For 10 crystals of space group Cmcm we calculated the shear modulus and volume per atom with PET-MAD-S 1.6, using UPET, and collected the results in the table below.

| crystal | shear modulus (GPa) | volume per atom (Å³) |
|---|---|---|
| Cd2SnF6 | 27 | 14.0 |
| CsKCl2 | 7 | 35.9 |
| CsLi2Cl3 | 7 | 27.0 |
| NbCu | 43 | 14.8 |
| NaY2CuS4 | 33 | 21.7 |
| MgZnHF3 | 44 | 10.7 |
| Ca2AuC | 21 | 20.9 |
| Si | 49 | 21.8 |
| CsPbI3 | 7 | 46.6 |
| NaBCl4 | 4 | 23.9 |

The volume per atom and the shear modulus mostly move in opposite directions: a larger volume per atom usually comes with a lower shear modulus. Si and Cd2SnF6 go against this tendency. Si has the larger volume per atom of the two (21.8 Å³ against 14.0 Å³), yet its shear modulus (49 GPa) is higher than that of Cd2SnF6 (27 GPa). The shear modulus ranges from 4 GPa for NaBCl4 to 49 GPa for Si.